### The bulk modulus, shear modulus and volume per atom of crystals that contain tantalum, calculated

Listed below are 15 crystals that contain tantalum with their bulk modulus, shear modulus and volume per atom. All values were calculated with LDA, using GPAW. LDA usually gives volumes slightly smaller than measured, and so densities slightly too high.

```
crystal    structure  bulk modulus (GPa)  shear modulus (GPa)  volume per atom (Å³)
TiTaNb2      Heusler                 177                 26.4                16.741
Ta3Nb         P4/mmm                 210                 60.9                17.165
TaVF              Cm                 169                 67.7                12.907
Ba2TaAsO6      Fm-3m                 165                 82.4                13.738
TaMo       CsCl type                 257                 93.8                15.938
TiTaAl6         Cmmm                 132                106.7                15.216
TaNbRuW        F-43m                 275                123.3                15.465
TaRuW2         F-43m                 308                127.0                15.226
TaMnAlIr       F-43m                 262                129.6                13.568
TaW2          I4/mmm                 296                134.6                15.864
TaN        rock salt                 378                140.4                10.236
BaTaNO2       P4/mmm                 216                140.5                13.337
HfTaC2         P-3m1                 282                173.4                11.939
TaMoC2         P-6m2                 337                192.2                10.484
ZrTaCN        P4/mmm                 318                204.7                11.098
```

- Of the crystals listed, TaN has the highest bulk modulus (378 GPa). The lowest belongs to TiTaAl6 (132 GPa).
- The bulk modulus and the shear modulus broadly rise together in this table.
- Ta3Nb goes against this. Its bulk modulus is higher than that of TiTaAl6 (210 GPa against 132 GPa), yet its shear modulus is lower (60.9 GPa against 106.7 GPa).
- Mean bulk modulus: 312 GPa for the 3 crystals that contain carbon, 237 GPa for the rest.